Computed transverse speed of sound, lattice parameter a and shear modulus of crystals of space group P-43m

Listed here are 7 crystals of space group P-43m together with their transverse speed of sound, lattice parameter a and shear modulus. The calculations used r2SCAN+D3(BJ) as implemented in VASP 6.6.1.

```
crystal,transverse speed of sound (km/s),a (Å),shear modulus (GPa)
Al4SbAs3,3.258,5.7786,41.54
AlIn3N4,3.270,4.8222,67.70
Al4PN3,5.641,4.6343,96.05
Al4Sb3P,3.044,5.9731,36.39
Ga3AlN4,4.593,4.4585,115.48
Al4As3P,3.700,5.5999,47.07
Al4Sb3As,2.906,6.0276,35.11
```

Al4PN3 and Al4Sb3As mark the two ends of the range in transverse speed of sound, with 5.641 km/s and 2.906 km/s. On the whole, transverse speed of sound follows shear modulus: where the shear modulus is higher, the transverse speed of sound tends to be higher. AlIn3N4 and Al4As3P go against this: AlIn3N4 has the higher shear modulus of the two (67.70 GPa against 47.07 GPa), yet its transverse speed of sound is lower, 3.270 km/s against 3.700 km/s.